## Crystals that contain lithium compared by minimum direct gaps

Using VASP 6.6.1 at the revTPSS level, we computed the minimum direct gaps of 12 crystals that contain lithium. The table collects these results. The crystal structures had been relaxed with PBEsol before these calculations. Mind that the mean atomic mass was not calculated in the same sense as the other columns: it is fixed by the chemical formula.

```
crystal    structure  mean atomic mass (u)  minimum direct gap (eV)
Li8GeO6          R-3                  14.9                    4.387
LiAlO2      P4_12_12                  16.5                    4.773
Li8SnO6          R-3                  18.0                    4.232
LiVF3            R-3                  23.0                    2.570
Li8PbO6          R-3                  23.9                    2.818
Li2BiPO6          R3                  35.0                    1.695
LiNbCl6          R-3                  39.1                    2.321
Li2NbBiO6        R-3                  41.2                    1.907
Li2TaSbO6         R3                  41.3                    3.732
Li2BiSbO6         R3                  44.1                    2.059
LiBiO3          R-3c                  52.8                    0.900
LiNbBr6          R-3                  72.4                    1.401
```

Of the crystals in the table, LiAlO2 has the largest minimum direct gap, 4.773 eV, and LiBiO3 has the smallest, 0.900 eV. Compare the minimum direct gap with the mean atomic mass: where the first is larger, the second is usually lower.

The tendency does not hold for Li2TaSbO6 and Li2BiPO6. The minimum direct gap of Li2TaSbO6 is larger, 3.732 eV against 1.695 eV, but its mean atomic mass, 41.3 u, is higher than that of Li2BiPO6, 35.0 u. Split the table into the 4 crystals that contain bismuth and the rest. The mean minimum direct gap is 1.640 eV in the first group and 3.279 eV in the second.

A calculation like this cannot show that a crystal can be made, and some of the crystals listed have so far existed only on paper.